Listed here are 11 crystals that contain germanium with their mean nearest-neighbour distance and minimum direct gap. I obtained every value from PBEsol calculations run in VASP 6.6.1.

```
crystal                mean nearest-neighbour distance (Å)  minimum direct gap (eV)
CaLiGeHO4 (P2_1)                                      1.63                    4.120
Hf4Si2GeSnO16 (P-4m2)                                 1.80                    3.677
Ca2TiGeN4 (I-4)                                       2.01                    2.951
Ge2SeSO6 (Pm)                                         1.71                    2.709
Mg2GeSnN4 (Pc)                                        1.97                    1.797
HfGeSn2N4 (Cm)                                        1.98                    1.552
V4Co4SiGe3 (P-43m)                                    2.34                    0.949
Zr2HfGeS8 (C222)                                      2.44                    0.528
Hg2GeSe4 (I-4)                                        2.47                    0.316
Na2Ge2Br3Cl3 (P-4m2)                                  2.82                    0.203
Cs2GeSnI6 (P4/m)                                      3.16                    0.163
```

At the top end of mean nearest-neighbour distance is Cs2GeSnI6 with 3.16 Å. At the bottom end is CaLiGeHO4 with 1.63 Å. As a rule, a larger minimum direct gap goes with a smaller mean nearest-neighbour distance here, with some exceptions. Ca2TiGeN4 goes against this. Its minimum direct gap is larger than that of Mg2GeSnN4 (2.951 eV against 1.797 eV), yet its mean nearest-neighbour distance is larger (2.01 Å against 1.97 Å).